Table: change in volume per atom, substitution energy and distance to the site's neighbours for point defects in crystals that contain tin

I calculated the change in volume per atom, substitution energy and distance to the site's neighbours of 8 point defects in crystals that contain tin with PET-OMat-S in UPET. The results are in the table.

\begin{tabular}{lrrrrr}
\hline
crystal & crystal structure & defect & change in volume (\%) & substitution energy (eV) & mean distance to neighbours (Å) \\
\hline
Sn & I4/mmm & As-doped, cell of 32 atoms & -0.2 & 0.233 & 3.66 \\
GeSn & R-3m & Ta-doped, cell of 28 atoms & -0.8 & 2.702 & 2.62 \\
SnPb3S4 & Cmmm & Al-doped, cell of 32 atoms & 0.6 & -0.436 & 2.64 \\
Si4SnC5 & Cm & N-doped, cell of 30 atoms & -0.8 & -1.015 & 1.90 \\
SiGeSnN4 & Imma & Ga-doped, cell of 28 atoms & 0.8 & 0.857 & 2.08 \\
CdSnPb4Te6 & P-3m1 & In-doped, cell of 36 atoms & -0.7 & 0.280 & 3.22 \\
SnP & rock salt & Bi-doped, cell of 32 atoms & 1.1 & 0.340 & 2.87 \\
Ba2SnO4 & I4/mmm & Ge-doped, cell of 35 atoms & -2.0 & 0.305 & 1.98 \\
\hline
\end{tabular}

I see no clear link between the substitution energy and the change in volume per atom here. Ta-doped GeSn has the highest substitution energy in the table (2.702 eV). The lowest substitution energy belongs to N-doped Si4SnC5 (-1.015 eV).